Calculated band gap and effective electron mass of crystals of space group R-3m

The following 18 crystals of space group R-3m are listed with their band gap and effective electron mass, as calculated with GLLB-SC in the program GPAW 26.7.0. All structures used here had previously been relaxed with PBEsol. Unlike the other columns, the mean atomic mass is not calculated but taken from the formula of each crystal.

| crystal | band gap (eV) | mean atomic mass (u) | electron mass (mₑ) |
|---|---|---|---|
| InAgO2 | 1.34 | 63.7 | 0.33 |
| MgZnSe2 | 1.22 | 61.9 | 0.25 |
| SrCdF4 | 7.86 | 46.0 | 0.66 |
| AgBiS2 | 1.28 | 95.2 | 0.30 |
| Zr3Sn3N8 | 3.38 | 53.0 | 0.32 |
| BaBeTe2 | 1.56 | 100.4 | 0.39 |
| Sr2BN2Cl | 5.23 | 41.6 | 0.47 |
| Li9P2N | 2.63 | 11.5 | 0.44 |
| Sr2BIN2 | 5.17 | 56.8 | 0.43 |
| YTlS2 | 2.70 | 89.4 | 0.97 |
| MgCdSe2 | 1.70 | 73.7 | 0.26 |
| BaCdF4 | 7.61 | 54.3 | 0.67 |
| MgPbSe2 | 1.49 | 97.4 | 0.28 |
| BaHgF4 | 5.01 | 69.0 | 0.77 |
| K4HgP2 | 3.11 | 59.8 | 0.38 |
| HgPtF6 | 3.69 | 63.7 | 1.08 |
| MgGeN2 | 4.33 | 31.2 | 0.46 |
| CaPbCl4 | 6.79 | 64.8 | 0.88 |

Among these crystals, the effective electron mass is largest for HgPtF6 and smallest for MgZnSe2, at 1.08 mₑ and 0.25 mₑ respectively. The band gap generally follows the effective electron mass. A larger effective electron mass usually comes with a larger band gap, though not in every case. The trend does not hold everywhere. Compared with Sr2BIN2, YTlS2 has a larger effective electron mass (0.97 mₑ against 0.43 mₑ), but its band gap is smaller (2.70 eV against 5.17 eV). On average, the effective electron mass is 0.80 mₑ for the 4 crystals that contain fluorine and 0.44 mₑ for the rest.